We calculated the formation energy, mean nearest-neighbour distance and maximum atomic spin moment of 10 crystals of three elements with rev-vdW-DF2, using VASP. The results are shown in the table below. We should keep in mind that the mean atomic mass is not a calculated result. It is simply read off from the formula.

```
crystal          structure  formation energy (eV/atom)  mean nearest-neighbour distance (Å)  max. spin moment of an atom (μB)  mean atomic mass (u)
MnGe2Te4               R3m                       −0.11                                2.763                             3.348                   102
VWSe4                P-6m2                       −0.63                                2.518                             0.837                    92
NiPbCl4               C2/m                       −0.94                                2.501                             1.441                    68
Re2SeS3               P3m1                       −0.32                                2.424                             0.190                    91
CrNiCl6                 R3                       −0.96                                2.306                             2.698                    40
Re2S4Cl5                P1                       −0.50                                2.190                             0.752                    62
LaMnO3    cubic perovskite                       −2.84                                2.093                             3.116                    48
CrCdO2              P4/mmm                       −1.22                                2.088                             2.860                    49
TiSbO3                P4mm                       −2.17                                1.973                             0.517                    44
CuGeO3                Pmma                       −1.30                                1.811                             0.582                    37
```

The formation energy spans a range from −2.84 eV/atom for LaMnO3 up to −0.11 eV/atom for MnGe2Te4. These are the lowest and highest values in the table. The formation energy and the mean atomic mass tend to go together here. In most cases, a crystal whose formation energy is higher also has a mean atomic mass that is higher, although there can be exceptions. CrNiCl6 does not follow this pattern. Its formation energy of −0.96 eV/atom is higher than the −2.84 eV/atom of LaMnO3, yet its mean atomic mass, 40 u, is lower than that of LaMnO3 (48 u). The 4 crystals that contain oxygen have a mean formation energy of −1.88 eV/atom, while the rest have a mean of −0.58 eV/atom.